Using Quantum ESPRESSO with LDA, we computed the density, volume per atom and band gap of 10 crystals of space group Fm-3m. The table summarizes the results. Mean atomic masses come from the chemical formulas, not from the calculations.

```
crystal    mean atomic mass (u)  density (g/cm³)  volume per atom (Å³)  band gap (eV)
Ba2FeI6                  121.32              6.2                  32.4          0.452
Tl2TeCl6                  83.23              5.4                  25.7          2.115
BaSrHf2O6                 67.79              8.3                  13.5          3.665
Y6AlGaC2                  65.42              5.0                  21.8          0.000
La2TiFeS6                 57.39              5.2                  18.3          0.000
La2MnRuO6                 52.98              7.8                  11.3          0.000
BaSrZr2O6                 50.34              5.9                  14.1          3.247
La2AlRuO6                 50.19              7.5                  11.1          0.000
Ba2MgSO6                  42.70              6.2                  11.4          1.775
BaSrTi2O6                 41.67              5.8                  11.9          1.817
```

Looking across the table, volume per atom and mean atomic mass mostly move together, a larger volume per atom usually meaning a higher mean atomic mass. La2TiFeS6 runs against this trend: its volume per atom is larger than that of BaSrHf2O6 (18.3 Å³ against 13.5 Å³), yet its mean atomic mass, at 57.39 u, is lower than the 67.79 u of BaSrHf2O6. Of all entries, Ba2FeI6 has the largest volume per atom, at 32.4 Å³, and La2AlRuO6 the smallest, at 11.1 Å³.